Crystals that contain lanthanum: mean nearest-neighbour distance and band gap

For 11 crystals that contain lanthanum, I calculated the mean nearest-neighbour distance and band gap with revPBE, using GPAW. The values are collected below.

```
crystal             mean nearest-neighbour distance (Å)  band gap (eV)
LaLuAl2O6 (R32)                                    2.01           4.86
LaYAl2O6 (R32)                                     2.02           4.61
LaYO3 (P3m1)                                       2.34           4.08
BaLaPbPO6 (F-43m)                                  2.06           2.72
LaPb2PO6 (Fm-3m)                                   2.05           2.12
LaAl3Cu (I4mm)                                     2.63           0.00
LaAl3Au (I4mm)                                     2.71           0.00
LaAl3Ni (I4mm)                                     2.58           0.00
LaCo2Si2 (I4/mmm)                                  2.48           0.00
LaPt5 (P6/mmm)                                     2.80           0.00
LaPd3 (Cu3Au type)                                 3.02           0.00
```

The mean nearest-neighbour distance and the band gap broadly move in opposite directions. Crystals with a larger mean nearest-neighbour distance mostly have a smaller band gap. Compare LaYO3 with LaPb2PO6. The mean nearest-neighbour distance is 2.34 Å for LaYO3 and 2.05 Å for LaPb2PO6, so it is larger for LaYO3, yet the band gap of LaYO3, 4.08 eV, is larger than the 2.12 eV of LaPb2PO6.

It should be kept in mind that such calculations do not show whether every one of these crystals can be made. Some are known only as hypothetical structures.